Formation energy and volume per atom in a set of crystals that contain tantalum

The table lists 19 crystals that contain tantalum with their formation energy and volume per atom, calculated with PBE in VASP 6.6.1.

| crystal | formation energy (eV/atom) | volume per atom (Å³) |
|---|---|---|
| Li2TaNbO6 (P4/mmm) | -2.5175 | 12.4 |
| NaTa2O6 (Fd-3m) | -2.3939 | 16.3 |
| CsLaTaFeO6 (F-43m) | -2.2823 | 13.6 |
| TaSbO5 (P2/m) | -2.0075 | 14.1 |
| ZrTaNbN3 (C2/m) | -1.2264 | 11.2 |
| Ta2Nb2CN3 (Cmm2) | -0.9556 | 11.1 |
| HfTaC2 (Pm) | -0.8664 | 11.8 |
| HfTa3C4 (Pmmm) | -0.7566 | 11.5 |
| TaMoN2 (R-3m) | -0.4576 | 10.5 |
| Ta3SbSe10 (Pm) | -0.3554 | 31.6 |
| Ta2VAl9 (Fmmm) | -0.3066 | 15.6 |
| SrTaRu2Si2 (P4mm) | -0.2929 | 20.2 |
| TaW5N6 (Pm) | -0.2615 | 10.5 |
| Ta8CoNi3 (P422) | -0.2380 | 15.7 |
| TiTaCo6 (P-6m2) | -0.2232 | 11.7 |
| TaNbCo6 (P-6m2) | -0.2089 | 12.0 |
| Ta3Nb3Sb2 (R32) | -0.1909 | 18.6 |
| TaNbCo4 (P-6m2) | -0.1896 | 12.7 |
| Zr3TaGe2C2 (Cmm2) | -0.0854 | 20.4 |

No clear link between formation energy and volume per atom can be seen in these values.

Densities calculated with PBE are usually slightly too low, because the volumes are slightly too large.